Calculations with PBEsol in Quantum ESPRESSO yielded the formation energy, lattice parameter a and minimum direct gap of 6 crystals of space group C222 that contain oxygen, which are listed below.

| crystal | formation energy (eV/atom) | a (Å) | minimum direct gap (eV) |
|---|---|---|---|
| TiGe2O6 | -2.1015 | 5.41 | 4.2 |
| HfSn3O8 | -2.1518 | 5.64 | 2.5 |
| ZrHfGe2O8 | -2.5389 | 5.39 | 3.1 |
| Zr2TiGeO8 | -2.9138 | 5.45 | 3.0 |
| ZrSi2O6 | -2.9771 | 5.18 | 5.3 |
| Zr2HfTiO8 | -3.4223 | 5.55 | 3.1 |

- As a rule, though not without exceptions, crystals whose minimum direct gap is larger have a smaller lattice parameter a.
- One departure from the trend involves TiGe2O6 and ZrHfGe2O8: TiGe2O6 has the larger minimum direct gap of the two (4.2 eV versus 3.1 eV) but the larger lattice parameter a (5.41 Å versus 5.39 Å).
- Those 3 crystals that contain hafnium show a mean lattice parameter a of 5.53 Å, whereas the others show 5.35 Å.